**Minimum direct gaps for a set of crystals of three elements**

For this exercise I calculated the minimum direct gaps of 10 crystals of three elements with HSE06, running VASP, and collected the results in the table below. I took crystal structures that had already been relaxed with LDA. The mean atomic mass column is taken from the formula, not from the calculations.

```
crystal       structure  mean atomic mass (u)  minimum direct gap (eV)
Al3Ga2As5           R3m                    60                     2.14
SnClF          P6_3/mmc                    58                     3.14
AlGa4Sb5            R3m                    91                     1.16
BaTiO3              R3m                    47                     3.84
Al5InSb6           P31m                    82                     1.59
Al3Ga2P5            R3m                    38                     2.97
Al3Ga2Sb5           R3m                    83                     1.41
CeSeO      half-Heusler                    78                     2.25
Sc5GaN6           P-62m                    32                     1.86
Zn2TeSe            P3m1                    84                     1.67
```

- Of all entries, BaTiO3 has the largest minimum direct gap, at 3.84 eV, and AlGa4Sb5 the smallest, at 1.16 eV.
- I see a tendency for minimum direct gap and mean atomic mass to move in opposite directions, with some exceptions.
- Among the exceptions I count SnClF and Sc5GaN6. Here the crystal with the larger minimum direct gap, SnClF (3.14 eV against 1.86 eV), has the higher mean atomic mass (58 u against 32 u).